The table below gives the maximum zone-centre phonon frequency without LO shift, formation energy and effective hole mass of 11 crystals of space group Pm, calculated with PBE in VASP.

| crystal | max. phonon at Γ, no LO shift (cm⁻¹) | formation energy (eV/atom) | hole mass (mₑ) |
|---|---|---|---|
| ZrMoO5 | 840 | -2.4992 | 1.97 |
| ZnAl6SiN8 | 850 | -1.2404 | 1.22 |
| Al2AsP | 420 | -0.5536 | 0.29 |
| Al3InAs2P2 | 387 | -0.4435 | 0.22 |
| AlGa2BN4 | 903 | -0.6726 | 0.59 |
| TaSbO5 | 859 | -2.0266 | 2.06 |
| ZnAl6SnN8 | 740 | -1.0099 | 0.74 |
| Si5GeN8 | 1017 | -0.9119 | 1.10 |
| Mg2ZnCdO4 | 567 | -1.9198 | 0.85 |
| WSnO5 | 854 | -1.7813 | 2.18 |
| Al2GaSb2As | 335 | -0.2296 | 0.26 |

As a rule, the crystals with a higher formation energy have a smaller effective hole mass, though the rule is not strict. ZnAl6SiN8 and Mg2ZnCdO4 run against this: ZnAl6SiN8 has the higher formation energy (-1.2404 eV/atom against -1.9198 eV/atom), yet its effective hole mass is larger (1.22 mₑ against 0.85 mₑ). It helps to group the crystals. Those that contain oxygen, 4 in all, have a mean effective hole mass of 1.77 mₑ, while the others come to 0.63 mₑ.